### Current results on minimum direct gaps for crystals that contain germanium

The table below lists the minimum direct gaps I have calculated so far for 11 crystals that contain germanium, using PBE0 in PySCF. For the structures I used geometries previously relaxed with PBEsol. The mean atomic mass in the table is not a calculated result. It follows directly from the formula of each crystal.

| crystal | structure | mean atomic mass (u) | minimum direct gap (eV) |
|---|---|---|---|
| SiGeO4 | Cmmm | 27 | 5.5 |
| Si3GeC4 | Pmm2 | 26 | 3.2 |
| Si2Ge | C2/m | 43 | 2.4 |
| Si3Ge | P-3m1 | 39 | 2.0 |
| SiGe | R3m | 50 | 1.7 |
| SiGe | Imm2 | 50 | 1.7 |
| SiGe | P6_3mc | 50 | 1.7 |
| Si2Ge3Sn | I-4m2 | 65 | 1.5 |
| Si6GeSn | P-42m | 45 | 1.4 |
| GeSnTe2 | Cm | 112 | 1.1 |
| GePb2Se3 | P-3m1 | 121 | 0.9 |

On the whole, a smaller minimum direct gap is mostly found in the crystals whose mean atomic mass is higher. The trend does not hold for SiGe (R3m) and Si6GeSn. Although the mean atomic mass of SiGe (R3m) is higher (50 u compared with 45 u), its minimum direct gap of 1.7 eV is larger than the 1.4 eV of Si6GeSn.